**Density and volume per atom for crystals that contain indium**

Calculated values of density and volume per atom for 10 crystals that contain indium follow. Method: PBE. Program: VASP. The mean atomic mass is not calculated but follows from the formula.

| crystal | structure | mean atomic mass (u) | density (g/cm³) | volume per atom (Å³) |
|---|---|---|---|---|
| InP | Cmcm | 72.9 | 5.37 | 22.54 |
| In3Sb2As | Amm2 | 110.5 | 6.07 | 30.25 |
| Ga6In3BP10 | P1 | 54.2 | 4.23 | 21.26 |
| AlIn2B2As | P-4m2 | 58.9 | 5.41 | 18.07 |
| In2GeO | P-3m1 | 79.6 | 6.10 | 21.67 |
| In2WSe3 | P6/mmm | 108.4 | 6.71 | 26.84 |
| Ta4In3 | P6/mmm | 152.6 | 12.98 | 19.52 |
| In2Se3 | Cmmm | 93.3 | 4.23 | 36.64 |
| TaIn | rock salt | 147.9 | 11.06 | 22.21 |
| InBi | P4/nmm | 161.9 | 8.60 | 31.25 |

Density and mean atomic mass tend to rise together: a higher density mostly means a higher mean atomic mass. Against this, AlIn2B2As has a higher density than In2Se3 (5.41 g/cm³ against 4.23 g/cm³) but a lower mean atomic mass (58.9 u against 93.3 u). Compared with AlIn2B2As, In2Se3 has heavier atoms yet a lower density. The cause is its larger volume per atom, 36.64 Å³ against 18.07 Å³.